### Maximum shift of a host atom, outward shift of the neighbours, defect formation energy and gap between filled and empty levels of point defects in crystals that contain yttrium from calculation

Listed below are 9 point defects in crystals that contain yttrium, each with its maximum shift of a host atom, outward shift of the neighbours, defect formation energy and gap between filled and empty levels as calculated with r2SCAN in VASP.

```json
[
  {"crystal": "YSc5N6", "crystal structure": "P2/m", "defect": "Y-on-Sc antisite (site 2 of 3), cell of 24 atoms", "max. shift of a host atom (Å)": 0.060, "mean outward shift of neighbours (Å)": 0.058, "defect formation energy (eV)": 0.93, "gap between filled and empty levels (eV)": 0.3},
  {"crystal": "Y3Au3Sb4", "crystal structure": "I-43d", "defect": "Y vacancy, cell of 39 atoms", "max. shift of a host atom (Å)": 0.056, "mean outward shift of neighbours (Å)": -0.008, "defect formation energy (eV)": 4.58, "gap between filled and empty levels (eV)": 0.0},
  {"crystal": "YSc4Al2N7", "crystal structure": "Cm", "defect": "Y-on-Sc antisite (site 2 of 4), cell of 42 atoms", "max. shift of a host atom (Å)": 0.497, "mean outward shift of neighbours (Å)": 0.082, "defect formation energy (eV)": 0.79, "gap between filled and empty levels (eV)": 0.8},
  {"crystal": "YSc2AlN4", "crystal structure": "C2/m", "defect": "Y-on-Al antisite, cell of 32 atoms", "max. shift of a host atom (Å)": 0.156, "mean outward shift of neighbours (Å)": 0.135, "defect formation energy (eV)": -1.39, "gap between filled and empty levels (eV)": 0.7},
  {"crystal": "YScN2", "crystal structure": "P4/mmm", "defect": "Sc-on-Y antisite, cell of 32 atoms", "max. shift of a host atom (Å)": 0.059, "mean outward shift of neighbours (Å)": -0.059, "defect formation energy (eV)": -0.50, "gap between filled and empty levels (eV)": 0.5},
  {"crystal": "YV2InO8", "crystal structure": "I-4", "defect": "V vacancy (site 1 of 2), cell of 23 atoms", "max. shift of a host atom (Å)": 0.288, "mean outward shift of neighbours (Å)": 0.209, "defect formation energy (eV)": 15.53, "gap between filled and empty levels (eV)": 0.0},
  {"crystal": "YSc2In2N5", "crystal structure": "R3m", "defect": "Sc-on-In antisite (site 1 of 2), cell of 30 atoms", "max. shift of a host atom (Å)": 0.058, "mean outward shift of neighbours (Å)": -0.037, "defect formation energy (eV)": -4.26, "gap between filled and empty levels (eV)": 1.2},
  {"crystal": "YInO3", "crystal structure": "R32", "defect": "Y vacancy, cell of 29 atoms", "max. shift of a host atom (Å)": 0.297, "mean outward shift of neighbours (Å)": 0.148, "defect formation energy (eV)": 14.22, "gap between filled and empty levels (eV)": 0.0},
  {"crystal": "LaYO3", "crystal structure": "P2/m", "defect": "La vacancy, cell of 29 atoms", "max. shift of a host atom (Å)": 1.799, "mean outward shift of neighbours (Å)": 0.386, "defect formation energy (eV)": 11.91, "gap between filled and empty levels (eV)": 0.8}
]
```

Among the 5 crystals that contain scandium, the mean gap between filled and empty levels is 0.7 eV, compared with 0.2 eV for the remaining ones. Broadly, the defect formation energy and the gap between filled and empty levels move in opposite directions, with some exceptions. For the La vacancy in LaYO3, the defect formation energy of 11.91 eV exceeds the -0.50 eV of the Sc-on-Y antisite in YScN2, yet its gap between filled and empty levels is larger, 0.8 eV against 0.5 eV, contrary to the trend.

Defect energies refer to neutral defects, with atoms exchanged with the pure elements.